**Calculated minimum direct gap and volume per atom for crystals of space group P-4m2**

Using CP2K 2026.2 with PBE+D4, we calculated the minimum direct gap and volume per atom of 10 crystals of space group P-4m2. The table summarises these values. The mean atomic mass follows from the formula and does not depend on the calculations.

| crystal | minimum direct gap (eV) | volume per atom (Å³) | mean atomic mass (u) |
|---|---|---|---|
| Ga2SbP | 0.15 | 24.186 | 73 |
| ZnHgS2 | 0.52 | 22.619 | 83 |
| GaAlSb2 | 0.58 | 29.108 | 85 |
| AlBAs2 | 0.68 | 17.930 | 47 |
| ZnCdSe2 | 0.78 | 25.795 | 84 |
| GaInP2 | 0.90 | 22.844 | 62 |
| GaAlAs2 | 1.06 | 22.880 | 62 |
| GaAlP2 | 1.58 | 20.172 | 40 |
| LiCuBr2 | 1.58 | 22.169 | 58 |
| GaAlN2 | 2.88 | 10.945 | 31 |

Crystals with a larger volume per atom mostly have a higher mean atomic mass as well, although this is a tendency rather than a strict rule. Not every pair follows this. Although GaAlAs2 has a larger volume per atom than ZnHgS2 (22.880 Å³ against 22.619 Å³), its mean atomic mass is lower (62 u against 83 u). GaAlSb2 has the largest volume per atom of the table, 29.108 Å³. At the other end is GaAlN2, with 10.945 Å³.